For 9 crystals that contain nickel, density of states near the Fermi level, density, volume per atom and formation energy were calculated with r2SCAN, using VASP 6.6.1. The results are collected below.

| crystal | DOS within 0.2 eV of the Fermi level (states/eV per atom) | density (g/cm³) | volume per atom (Å³) | formation energy (eV/atom) |
|---|---|---|---|---|
| Al6CoNi (P-6m2) | 0.30 | 4.179 | 13.88 | −0.344 |
| NiCu9 (P-6m2) | 0.38 | 9.217 | 11.36 | 0.013 |
| Ni2Cu3 (C2/m) | 0.72 | 9.302 | 11.00 | 0.042 |
| Be3Ni (Cu3Au type) | 0.30 | 4.243 | 8.39 | −0.264 |
| Ni3Pt2Si3Ge2 (P3m1) | 0.43 | 8.698 | 15.19 | −0.083 |
| LaNi2B2C (I4/mmm) | 0.35 | 6.902 | 11.63 | −0.504 |
| Al3NiCuRh (Amm2) | 0.32 | 6.692 | 12.66 | −0.702 |
| NiCuAg4Sn2 (Pm) | 0.34 | 9.610 | 17.09 | 0.081 |
| BaNiS3 (P6_3/mmc) | 0.15 | 4.484 | 21.64 | −1.117 |

For most crystals, the higher the density of states near the Fermi level, the higher the density. Ni3Pt2Si3Ge2 and NiCuAg4Sn2 go against this. Ni3Pt2Si3Ge2 has the higher density of states near the Fermi level (0.43 states/eV per atom against 0.34 states/eV per atom), yet its density, 8.698 g/cm³, is lower than that of NiCuAg4Sn2, 9.610 g/cm³.